Calculations with rev-vdW-DF2 in VASP 6.6.1 gave the degree of spin polarisation near the Fermi level, net spin moment per atom, density of states near the Fermi level and Fermi velocity listed here for 13 crystals of two elements.

```json
[
  {"crystal": "CrTe2", "structure": "P-3m1", "degree of spin polarisation (%)": 48.85, "net moment per atom (μB)": 0.808, "DOS within 0.2 eV of the Fermi level (states/eV per atom)": 0.5, "mean Fermi velocity (×10⁵ m/s)": 5.17},
  {"crystal": "FeTe2", "structure": "CdI2 type", "degree of spin polarisation (%)": 62.96, "net moment per atom (μB)": 0.354, "DOS within 0.2 eV of the Fermi level (states/eV per atom)": 1.2, "mean Fermi velocity (×10⁵ m/s)": 2.55},
  {"crystal": "FeNi", "structure": "WC type", "degree of spin polarisation (%)": 46.10, "net moment per atom (μB)": 1.529, "DOS within 0.2 eV of the Fermi level (states/eV per atom)": 1.0, "mean Fermi velocity (×10⁵ m/s)": 3.10},
  {"crystal": "FeCo3", "structure": "Cu3Au type", "degree of spin polarisation (%)": 56.23, "net moment per atom (μB)": 1.817, "DOS within 0.2 eV of the Fermi level (states/eV per atom)": 1.1, "mean Fermi velocity (×10⁵ m/s)": 3.11},
  {"crystal": "FeTe", "structure": "NiAs type", "degree of spin polarisation (%)": 22.38, "net moment per atom (μB)": 0.819, "DOS within 0.2 eV of the Fermi level (states/eV per atom)": 0.9, "mean Fermi velocity (×10⁵ m/s)": 3.05},
  {"crystal": "MnS", "structure": "rock salt", "degree of spin polarisation (%)": 19.05, "net moment per atom (μB)": 2.139, "DOS within 0.2 eV of the Fermi level (states/eV per atom)": 0.6, "mean Fermi velocity (×10⁵ m/s)": 5.47},
  {"crystal": "FeI2", "structure": "P-3m1", "degree of spin polarisation (%)": 96.82, "net moment per atom (μB)": 1.333, "DOS within 0.2 eV of the Fermi level (states/eV per atom)": 1.1, "mean Fermi velocity (×10⁵ m/s)": 1.00},
  {"crystal": "FeSe", "structure": "zinc blende", "degree of spin polarisation (%)": 20.37, "net moment per atom (μB)": 0.309, "DOS within 0.2 eV of the Fermi level (states/eV per atom)": 0.9, "mean Fermi velocity (×10⁵ m/s)": 4.06},
  {"crystal": "FeBr2", "structure": "P-3m1", "degree of spin polarisation (%)": 100.00, "net moment per atom (μB)": 1.333, "DOS within 0.2 eV of the Fermi level (states/eV per atom)": 0.9, "mean Fermi velocity (×10⁵ m/s)": 1.23},
  {"crystal": "FePt", "structure": "CsCl type", "degree of spin polarisation (%)": 82.53, "net moment per atom (μB)": 1.685, "DOS within 0.2 eV of the Fermi level (states/eV per atom)": 1.4, "mean Fermi velocity (×10⁵ m/s)": 3.05},
  {"crystal": "MnTe", "structure": "zinc blende", "degree of spin polarisation (%)": 58.97, "net moment per atom (μB)": 2.436, "DOS within 0.2 eV of the Fermi level (states/eV per atom)": 0.7, "mean Fermi velocity (×10⁵ m/s)": 1.88},
  {"crystal": "CuBr2", "structure": "CdI2 type", "degree of spin polarisation (%)": 70.34, "net moment per atom (μB)": 0.330, "DOS within 0.2 eV of the Fermi level (states/eV per atom)": 1.1, "mean Fermi velocity (×10⁵ m/s)": 1.77},
  {"crystal": "FeCl2", "structure": "P-3m1", "degree of spin polarisation (%)": 100.00, "net moment per atom (μB)": 1.333, "DOS within 0.2 eV of the Fermi level (states/eV per atom)": 0.8, "mean Fermi velocity (×10⁵ m/s)": 1.47}
]
```

FeCo3 (3.11 ×10⁵ m/s) and FeTe (3.05 ×10⁵ m/s) were close in Fermi velocity but far apart in degree of spin polarisation near the Fermi level, at 56.23 % and 22.38 %. Crystals with a higher Fermi velocity mostly had a lower degree of spin polarisation near the Fermi level. This did not hold for FeCo3 and FeTe. FeCo3 had a higher Fermi velocity (3.11 ×10⁵ m/s, against 3.05 ×10⁵ m/s for FeTe), and yet its degree of spin polarisation near the Fermi level was higher: 56.23 % against 22.38 %.